### Calculated density of states near the Fermi level and outward shift of the neighbours for point defects in crystals that contain selenium

Below are the density of states near the Fermi level and outward shift of the neighbours of 9 point defects in crystals that contain selenium. Each value comes from a PBEsol calculation carried out in VASP.

```
crystal	crystal structure	defect	DOS within 0.4 eV of the Fermi level (states/eV per atom)	mean outward shift of neighbours (Å)
Rh3Pb2Se2	R-3m	Rh-on-Pb antisite (6-fold site), cell of 28 atoms	0.51	0.179
PdPtTe2Se2	P3m1	Te vacancy (site 4 of 4), cell of 35 atoms	0.37	-0.036
GaInSe2	P4/mmm	Ga-on-In antisite, cell of 32 atoms	0.39	-0.038
NiSe	NiAs type	Ni-on-Se antisite, cell of 32 atoms	0.79	0.007
GeSb2Te2Se2	R-3m	Ge-on-Se antisite, cell of 28 atoms	0.38	-0.075
PdSbSe	P2_13	Se vacancy, cell of 23 atoms	0.42	-0.110
TlNi2Se2	I4/mmm	Se-on-Tl antisite, cell of 25 atoms	0.90	-0.068
ZrHfSe4	R-3m	Zr vacancy, cell of 23 atoms	0.21	0.024
Pt3Se4S2	C2/m	Pt-on-S antisite, cell of 27 atoms	0.23	-0.024
```

At 0.90 states/eV per atom, the density of states near the Fermi level of the Se-on-Tl antisite in TlNi2Se2 is the highest in the table. At the other end stands the Zr vacancy in ZrHfSe4, whose density of states near the Fermi level of 0.21 states/eV per atom is the lowest. For these crystals, there is no evident connection between the outward shift of the neighbours and the density of states near the Fermi level.